## Computed values of minimum direct gap, ionisation energy and electron affinity for films with (11-20) faces that contain arsenic

The minimum direct gap, ionisation energy and electron affinity of 14 films with (11-20) faces that contain arsenic were calculated with LDA by means of SIESTA 5.4.2. The values are reported in the table below. Prior to these calculations, the structures had been relaxed with PBE.

| crystal | crystal structure | film | minimum direct gap (eV) | ionisation energy (eV) | electron affinity (eV) |
|---|---|---|---|---|---|
| Ga2InSbAs2(11-20) | P3m1 | 8.6 Å | 0.815 | 4.92 | 4.1 |
| Al3GaSb3As(11-20) | R3m | 8.6 Å | 1.204 | 4.96 | 4.1 |
| GaInSbAs(11-20) | R3m | 6.6 Å | 0.444 | 4.91 | 4.7 |
| InAs(11-20) | wurtzite | 4.4 Å | 1.812 | 5.49 | 3.7 |
| GaIn2SbAs2(11-20) | P3m1 | 6.6 Å | 0.633 | 5.04 | 4.6 |
| GaIn2Sb2As(11-20) | P3m1 | 4.5 Å | 1.473 | 5.05 | 3.9 |
| AlGa2As3(11-20) | P3m1 | 8.1 Å | 1.327 | 5.21 | 4.1 |
| Ga2AsP(11-20) | R3m | 6.0 Å | 0.586 | 5.31 | 4.9 |
| Ga2In3AsP4(11-20) | R3m | 8.2 Å | 1.329 | 5.28 | 4.0 |
| GaIn2As3(11-20) | P3m1 | 10.7 Å | 0.628 | 5.05 | 4.4 |
| K4BeAsP(11-20) | R3m | 14.2 Å | 0.373 | 2.45 | 2.1 |
| GaInAs2(11-20) | R3m | 4.2 Å | 1.791 | 5.38 | 3.8 |
| Ga3SbAsP(11-20) | P3m1 | 8.2 Å | 1.132 | 4.97 | 4.0 |
| Al5As2P3(11-20) | R3m | 4.0 Å | 2.163 | 5.94 | 3.8 |

At one end of the range lies Al5As2P3(11-20), with an ionisation energy of 5.94 eV, and at the other end lies K4BeAsP(11-20), with an ionisation energy of 2.45 eV. A tendency is seen for the ionisation energy to increase with the minimum direct gap: crystals with a larger minimum direct gap mostly show a higher ionisation energy. Comparison of Al3GaSb3As(11-20) with Ga2AsP(11-20) shows a departure from this pattern. The minimum direct gap of Al3GaSb3As(11-20) is larger (1.204 eV compared with 0.586 eV), whereas its ionisation energy is lower (4.96 eV compared with 5.31 eV).